### Crystals of four elements: calculated densities

I ran PBE calculations in VASP for 7 crystals of four elements, and the table gives the densities that came out of them. The mean atomic mass is given by the formula and does not depend on the calculations.

| crystal | structure | mean atomic mass (u) | density (g/cm³) |
|---|---|---|---|
| GaIn3Sb2N2 | I4/mmm | 86 | 6.95 |
| InGaZnO4 | R3m | 45 | 6.12 |
| GaAuC2N2 | Immm | 53 | 6.08 |
| ScAlTlAs3 | P-6m2 | 84 | 5.92 |
| ZnCd2Te2S | Pmm2 | 96 | 5.91 |
| AgBiSCl2 | Cmcm | 84 | 5.62 |
| AlIn2B2As | Cm | 59 | 4.93 |

The highest density in the table belongs to GaIn3Sb2N2, at 6.95 g/cm³, and the lowest to AlIn2B2As, at 4.93 g/cm³. In this table I see no clear relation between the density and the mean atomic mass. If I take the 3 crystals that contain gallium, their densities average 6.38 g/cm³. For the rest of the table the average is 5.59 g/cm³.